Below are outward shift of the neighbours and defect formation energy for 11 aluminium vacancies, as obtained from calculations with LDA in VASP 6.6.1.

```
crystal      crystal structure                                                      defect  mean outward shift of neighbours (Å)  defect formation energy (eV)
Al3GaO6                     R3                  Al vacancy (site 3 of 3), cell of 39 atoms                                 0.169                          13.0
Mg2NbAlO6                   R3                                Al vacancy, cell of 39 atoms                                 0.234                          12.2
Al2AsP                    P3m1         Al vacancy (next to 1 As and 3 P), cell of 31 atoms                                -0.021                           4.8
AlInS3                P6_3/mmc                                Al vacancy, cell of 29 atoms                                -0.029                           4.7
NbAlCo6                 P4/mmm                                Al vacancy, cell of 31 atoms                                -0.072                           4.1
Ti3NbAl2C2                P3m1  Al vacancy (next to 6 Al, 3 Nb and 3 Ti), cell of 31 atoms                                -0.003                           3.4
AlAs                  wurtzite                                Al vacancy, cell of 47 atoms                                -0.275                           3.3
Al5Ni2Cu2Pt               P3m1  Al vacancy (next to 6 Al, 1 Cu and 4 Ni), cell of 29 atoms                                -0.096                           2.7
Hf2Al3Au                  R-3m                                Al vacancy, cell of 23 atoms                                -0.112                           2.5
Al10WMo                   P312                  Al vacancy (site 3 of 5), cell of 35 atoms                                -0.025                           2.0
AlB3As2P2                  R3m                                Al vacancy, cell of 31 atoms                                -0.282                           1.5
```

Where the defect formation energy is higher, the outward shift of the neighbours is usually larger too. Compared with the Al vacancy in Al10WMo, the Al vacancy in AlAs has a higher defect formation energy (3.3 eV against 2.0 eV) but a smaller outward shift of the neighbours (-0.275 Å against -0.025 Å), contrary to the tendency. The largest outward shift of the neighbours in the table belongs to the Al vacancy in Mg2NbAlO6 (0.234 Å), the smallest to the Al vacancy in AlB3As2P2 (-0.282 Å). The mean outward shift of the neighbours is -0.193 Å among the 3 crystals that contain arsenic and 0.008 Å among the rest.